Below, the table shows the degree of spin polarisation near the Fermi level and Fermi velocity of 6 crystals of two elements, as we calculate them with r2SCAN+rVV10 in the unnamed plane-wave code. The calculations use crystal structures that we relax beforehand with PBEsol.

```
crystal	structure	degree of spin polarisation (%)	mean Fermi velocity (×10⁵ m/s)
GaFe3	Cu3Au type	51	3.7
CoRu	P4/mmm	21	4.4
NiPd	P4/mmm	78	3.3
FeNi	P4/mmm	52	5.5
MnPt3	Cu3Au type	23	4.9
FeNi2	I4/mmm	52	4.7
```

For this set of crystals, knowing the degree of spin polarisation near the Fermi level tells us little about the Fermi velocity. With a degree of spin polarisation near the Fermi level of 51 % for GaFe3 and 52 % for FeNi, the two crystals are almost equal in this respect, yet the Fermi velocity is 3.7 ×10⁵ m/s for GaFe3 and 5.5 ×10⁵ m/s for FeNi. Of all the crystals here, NiPd shows the highest degree of spin polarisation near the Fermi level, at 78 %, while CoRu shows the lowest degree of spin polarisation near the Fermi level, at 21 %.